# Crystals that contain phosphorus: minimum direct gaps

The table below gives the minimum direct gaps of 12 crystals that contain phosphorus, calculated with PBE0@PBE in GPAW. Before these calculations, the structures had been relaxed with PBE, which is not the method used for the values here. Unlike the other columns, the mean atomic mass needs no calculation, since the formula alone fixes it.

```
crystal	minimum direct gap (eV)	mean atomic mass (u)
BP (R-3m)	3.95	20.9
GaPO4 (P3_121)	7.24	27.4
SnPN3 (Amm2)	3.45	38.3
GaAlP2 (Cm)	3.09	39.7
GaAlP2 (P-4m2)	3.02	39.7
AlGa2P3 (C222)	2.97	43.2
Y4PClO4 (C2/m)	2.23	48.6
AlGa4InP6 (P3m1)	2.39	50.5
SrZnPF (P4/nmm)	2.41	50.7
Al7Sb3As3P (P1)	2.92	57.8
Ga3As2P (P3m1)	1.99	65.0
AlInSbP (Pmm2)	1.28	73.6
```

If we sort the table by minimum direct gap, GaPO4 comes out on top with 7.24 eV and AlInSbP at the bottom with 1.28 eV. Here mean atomic mass and minimum direct gap tend to go in opposite directions: where the mean atomic mass is higher, the minimum direct gap is mostly smaller. A counterexample is Al7Sb3As3P, which has a higher mean atomic mass than Y4PClO4 (57.8 u against 48.6 u) and still a minimum direct gap that is larger (2.92 eV against 2.23 eV).